# Surface energy, mean nearest-neighbour distance and work function across films with (010) faces

The table lists 8 films with (010) faces with their surface energy, mean nearest-neighbour distance and work function. All values come from PW91 calculations run in SIESTA 5.4.2.

```
crystal       crystal structure    film  surface energy (J/m²)  mean nearest-neighbour distance (Å)  work function (eV)
AlMo3(010)                 Immm   4.4 Å                  2.424                               2.6211                 4.5
V3Ga(010)                  Cmmm   6.2 Å                  1.893                               2.5753                 4.2
NiIrGe2(010)             P2_1/m   7.2 Å                  1.639                               2.4023                 4.5
PtIrSi2(010)             P2_1/m   3.5 Å                  1.485                               2.3872                 4.8
YPt(010)                   Pnma   4.5 Å                  1.423                               2.7728                 3.2
CoAuSi2(010)             Pmn2_1  16.4 Å                  1.206                               2.3630                 4.6
RuWO4(010)                 Cmmm  13.7 Å                  0.992                               1.9623                 5.1
TiPdSi2(010)             Pmn2_1  11.8 Å                  0.835                               2.5205                 4.6
```

Put the mean nearest-neighbour distance next to the work function. Where the mean nearest-neighbour distance is larger, the work function is mostly smaller. Not every pair follows this. For AlMo3(010), the mean nearest-neighbour distance is 2.6211 Å, above the 2.5753 Å of V3Ga(010). But the work function of AlMo3(010) is 4.5 eV, which is larger than the 4.2 eV of V3Ga(010). RuWO4(010) has the largest work function here, 5.1 eV. YPt(010) has the smallest, 3.2 eV.